Crystals of two elements: shear modulus and mean nearest-neighbour distance

The table below lists the shear modulus and mean nearest-neighbour distance of 7 crystals of two elements, as calculated with r2SCAN in VASP.

| crystal | shear modulus (GPa) | mean nearest-neighbour distance (Å) |
|---|---|---|
| RbAu (CsCl type) | 9.2 | 3.55 |
| BaH2 (Pnma) | 18.2 | 2.67 |
| Mg3As2 (P-3m1) | 26.5 | 2.66 |
| ScTi (Pmma) | 35.5 | 2.93 |
| AlAs (rock salt) | 43.0 | 2.63 |
| Ge7C (P-43m) | 59.4 | 2.24 |
| Mg2C (antifluorite) | 89.6 | 2.34 |

A larger mean nearest-neighbour distance is usually accompanied by a lower shear modulus in this table. Not every crystal fits. ScTi has a larger mean nearest-neighbour distance than BaH2 (2.93 Å against 2.67 Å), but a higher shear modulus (35.5 GPa against 18.2 GPa).